Included here are 7 crystals that contain nickel, each with its formation energy, density and maximum atomic spin moment. The calculations were carried out in VASP 6.6.1 at the PBE level.

| crystal | structure | formation energy (eV/atom) | density (g/cm³) | max. spin moment of an atom (μB) |
|---|---|---|---|---|
| V4Co3Ni5Sn4 | P-43m | −0.085 | 8.7 | 0.05 |
| Mg3CdNi2Te6 | Pm | −0.422 | 4.8 | 0.70 |
| Ni7Pd | Fm-3m | 0.029 | 9.3 | 0.71 |
| K2CoNiO4 | P-3m1 | −1.067 | 4.6 | 0.77 |
| Ni2SO | R-3m | −0.365 | 6.2 | 0.85 |
| MnFeNi3Pd3 | Amm2 | −0.107 | 9.6 | 3.68 |
| Fe5NiO8 | R-3m | −1.032 | 5.1 | 3.78 |

MnFeNi3Pd3 has the highest density of all entries, at 9.6 g/cm³. At the other end is K2CoNiO4, with 4.6 g/cm³. In most cases, the entries with a higher formation energy are also those with a higher density. One counter-example is V4Co3Ni5Sn4, whose formation energy of −0.085 eV/atom is higher than the −0.107 eV/atom of MnFeNi3Pd3. Even so, its density is lower, at 8.7 g/cm³ compared with 9.6 g/cm³. The mean density is 5.3 g/cm³ for the 3 crystals that contain oxygen and 8.1 g/cm³ for those that do not.